Computed elastic constant C44 and formation energy of crystals that contain aluminium

The table below lists the elastic constant C44 and formation energy of 10 crystals that contain aluminium, calculated with SevenNet-0 in SevenNet 0.13.0. One limitation is that calculations of this kind can't tell whether all these crystals can be made. Some of them have only been described on paper.

| crystal | structure | C44 (GPa) | formation energy (eV/atom) |
|---|---|---|---|
| YScAl2O6 | P-3m1 | 126.78 | -3.27 |
| MgAl4CdO8 | F-43m | 100.30 | -2.72 |
| ScAlO3 | R3 | 65.59 | -3.25 |
| Al4Ni3Ag | P4/mmm | 57.38 | -0.50 |
| Zr3AlIn2 | P4/mmm | 39.54 | -0.40 |
| Al6AsP5 | R3 | 29.88 | -0.62 |
| Al2Ga5As6P | R3m | 26.36 | -0.41 |
| Al2GeSe | I-42d | 20.33 | -0.39 |
| MnZnCrAl9 | P-6m2 | 14.18 | -0.10 |
| AlInTe3 | P6_3/mmc | 8.61 | -0.28 |

The elastic constant C44 ranges from 8.61 GPa for AlInTe3 to 126.78 GPa for YScAl2O6. Looking down the columns, the crystals with the higher elastic constant C44 usually have the lower formation energy. This does not hold for MgAl4CdO8 and ScAlO3. Although MgAl4CdO8 has a higher elastic constant C44, 100.30 GPa against 65.59 GPa, its formation energy of -2.72 eV/atom is higher than the -3.25 eV/atom of ScAlO3. On average, the elastic constant C44 is 97.56 GPa for the 3 crystals that contain oxygen and 28.04 GPa for the remaining ones.